## Mean nearest-neighbour distance, transverse speed of sound and lattice parameter c of crystals of space group P-4m2 that contain selenium

The following table gives calculated values of mean nearest-neighbour distance, transverse speed of sound and lattice parameter c for 6 crystals of space group P-4m2 that contain selenium. All calculations used PBE and were run in VASP.

| crystal | mean nearest-neighbour distance (Å) | transverse speed of sound (km/s) | c (Å) |
|---|---|---|---|
| Cd2TeSe | 2.7463 | 1.61 | 6.394 |
| MgHgSe2 | 2.6278 | 1.64 | 6.050 |
| HgCdSe2 | 2.6950 | 1.47 | 6.219 |
| ZnCdSe2 | 2.5458 | 1.95 | 6.021 |
| MgMnSe2 | 2.5437 | 1.98 | 5.909 |
| Zn2TeSe | 2.5529 | 2.15 | 5.946 |

The transverse speed of sound is highest for Zn2TeSe and lowest for HgCdSe2, at 2.15 km/s and 1.47 km/s respectively. The transverse speed of sound and the lattice parameter c tend to run in opposite directions: where the transverse speed of sound is higher, the lattice parameter c is usually smaller. The trend does not hold for every pair. Cd2TeSe has the higher transverse speed of sound (1.61 km/s against 1.47 km/s), yet its lattice parameter c is larger than that of HgCdSe2 (6.394 Å against 6.219 Å). The 3 crystals that contain cadmium have a mean transverse speed of sound of 1.68 km/s. The others have a mean of 1.92 km/s.